Exercise: comparing density and mean nearest-neighbour distance across crystals of space group P6/mmm

The table below lists the density and mean nearest-neighbour distance of 9 crystals of space group P6/mmm, all calculated with rSCAN in VASP.

| crystal | density (g/cm³) | mean nearest-neighbour distance (Å) |
|---|---|---|
| LiC6 | 2.2 | 1.56 |
| VB2 | 5.2 | 1.91 |
| AlB2 | 3.2 | 1.94 |
| ZrB2 | 6.1 | 2.07 |
| YSi2 | 4.2 | 2.59 |
| SrPt5 | 15.7 | 2.77 |
| BaSrPt10 | 15.8 | 2.77 |
| BaPt5 | 15.9 | 2.78 |
| BaAu5 | 13.9 | 2.91 |

The mean nearest-neighbour distance ranges from 1.56 Å for LiC6 up to 2.91 Å for BaAu5. On the whole, a larger mean nearest-neighbour distance goes with a higher density in this table. Check BaAu5 and BaSrPt10 for yourself. BaAu5 has the larger mean nearest-neighbour distance (2.91 Å, against 2.77 Å for BaSrPt10), yet its density (13.9 g/cm³) is lower than that of BaSrPt10 (15.8 g/cm³).